# A survey of distance to the site's neighbours, substitution energy and gap between filled and empty levels in point defects in crystals that contain silicon

All entries in the table below, the distance to the site's neighbours, substitution energy and gap between filled and empty levels of 8 point defects in crystals that contain silicon, are results of calculations with SG4 performed in VASP 6.6.1.

```
crystal      crystal structure                             defect  mean distance to neighbours (Å)  substitution energy (eV)  gap between filled and empty levels (eV)
ZrSiO4                I4_1/amd         Ge-doped, cell of 36 atoms                            1.732                       3.7                                      4.69
SrSiO3        cubic perovskite         Ge-doped, cell of 40 atoms                            1.895                       2.8                                      2.29
SiC                     P6_3mc         Au-doped, cell of 32 atoms                            2.114                       5.9                                      0.00
Sc2Si2O7                  C2/m         Lu-doped, cell of 33 atoms                            2.228                      -0.1                                      4.48
CdCu2SiS4               Pmn2_1         Ge-doped, cell of 32 atoms                            2.238                       0.9                                      0.95
MgCu2SiSe4              Pmn2_1          S-doped, cell of 32 atoms                            2.284                      -0.4                                      0.95
ScSiSe3                      –  Ge-doped, sheet, cell of 40 atoms                            2.356                       0.5                                      1.07
ZnCuAgSiTe4                I-4         Ga-doped, cell of 32 atoms                            2.621                      -0.7                                      0.00
```

The substitution energy and the distance to the site's neighbours broadly run against each other: where the substitution energy is higher, the distance to the site's neighbours is usually smaller. The tendency breaks down for Au-doped SiC and Ge-doped ZrSiO4: Au-doped SiC has the higher substitution energy of the two (5.9 eV against 3.7 eV), yet its distance to the site's neighbours (2.114 Å) is larger than that of Ge-doped ZrSiO4 (1.732 Å). Averaged over the 3 crystals that contain copper, the substitution energy is -0.1 eV, compared with 2.6 eV for the remaining ones.